Results for distance to the site's neighbours and change in volume per atom of point defects in crystals that contain cobalt

The distance to the site's neighbours and change in volume per atom of 10 point defects in crystals that contain cobalt were calculated with PBE by means of VASP 6.6.1. The values are reported in the table below.

\begin{tabular}{lrrrr}
\hline
crystal & crystal structure & defect & mean distance to neighbours (Å) & change in volume (\%) \\
\hline
CoNiC2O6 & R-3 & Al-doped, cell of 40 atoms & 1.945 & -0.56 \\
FeCoB & Fmmm & 25\% C & 2.131 & -0.17 \\
ZnCo2S4 & spinel & P-doped, cell of 28 atoms & 2.266 & 0.02 \\
NbCo2 & I4\_1/amd & 6.25\% Mn, −1\% biaxial strain in the (001) plane & 2.356 & 0.37 \\
CoNi2Si6 & P-3m1 & Cu-doped, cell of 36 atoms & 2.394 & 1.48 \\
TiBeCo2 & Heusler & 25\% W & 2.429 & 1.30 \\
MnCo4Ni3 & P-4m2 & 16.7\% Cu & 2.518 & 0.53 \\
CoNi2RuSi8 & P4/mmm & Au-doped, cell of 24 atoms & 2.554 & 3.83 \\
CoPtSi4 & R-3m & 25\% Ga & 2.570 & 1.11 \\
CoSb3 & Im-3 & 25\% Ru & 2.618 & 2.31 \\
\hline
\end{tabular}

The largest change in volume per atom in the table is found for Au-doped CoNi2RuSi8 (3.83 %), and the smallest change in volume per atom for Al-doped CoNiC2O6 (−0.56 %). A tendency is seen for the change in volume per atom to increase with the distance to the site's neighbours: crystals with a larger distance to the site's neighbours mostly show a larger change in volume per atom. An exception is provided by MnCo4Ni3 with 16.7% Cu and Cu-doped CoNi2Si6. The distance to the site's neighbours is larger for MnCo4Ni3 with 16.7% Cu, at 2.518 Å compared with 2.394 Å, yet the change in volume per atom of MnCo4Ni3 with 16.7% Cu is smaller, at 0.53 % compared with 1.48 %. A mean change in volume per atom of 2.14 % is obtained for the 3 crystals that contain silicon, as compared with 0.54 % for the others.